# Calculated electron affinity, band gap and ionisation energy of films with (010) faces

For 14 films with (010) faces, SIESTA calculations at the vdW-DF-cx level give the electron affinity, band gap and ionisation energy shown below. Structures were relaxed beforehand with PBEsol.

| crystal | crystal structure | film | electron affinity (eV) | band gap (eV) | ionisation energy (eV) |
|---|---|---|---|---|---|
| Ga3AsPN(010) | Cm | 5.5 Å | 4.584 | 0.647 | 5.2 |
| ZrS2(010) | P2_1/c | 12.7 Å | 3.215 | 0.710 | 3.9 |
| Sc2AlN3(010) | C2/c | 9.3 Å | 3.184 | 0.773 | 4.0 |
| MgZnO2(010) | C2/m | 6.0 Å | 3.450 | 1.154 | 4.6 |
| GaAgTeSe(010) | Cc | 12.9 Å | 4.037 | 1.217 | 5.3 |
| Sc2S3(010) | C2/m | 10.9 Å | 4.007 | 1.365 | 5.4 |
| Cs2RbKS6(010) | Cm | 11.4 Å | 2.620 | 1.520 | 4.1 |
| In2Ag3BiO6(010) | C2/m | 15.3 Å | 3.475 | 1.560 | 5.0 |
| TaVO5(010) | P2_1/m | 7.4 Å | 4.771 | 1.649 | 6.4 |
| Ga4SbAs3(010) | Cm | 4.1 Å | 3.603 | 1.662 | 5.3 |
| ZrO2(010) | P2_1/c | 5.2 Å | 1.309 | 2.404 | 3.7 |
| Mg2Be4P3N(010) | Cm | 3.5 Å | 2.877 | 2.467 | 5.3 |
| HfTiO4(010) | P2_12_12 | 5.1 Å | 3.607 | 2.992 | 6.6 |
| LiLa2TaO6(010) | P2_1/c | 5.8 Å | 1.484 | 3.594 | 5.1 |

Ionisation energy ranges from 3.7 eV for ZrO2(010) to 6.6 eV for HfTiO4(010). As ionisation energy rises, electron affinity mostly rises too. Mg2Be4P3N(010) and In2Ag3BiO6(010) break the pattern. The ionisation energy of Mg2Be4P3N(010) is higher (5.3 eV against 5.0 eV), but its electron affinity is smaller (2.877 eV against 3.475 eV). Ga3AsPN(010) and Mg2Be4P3N(010) have nearly the same ionisation energy (5.2 eV and 5.3 eV) but clearly different electron affinities (4.584 eV and 2.877 eV).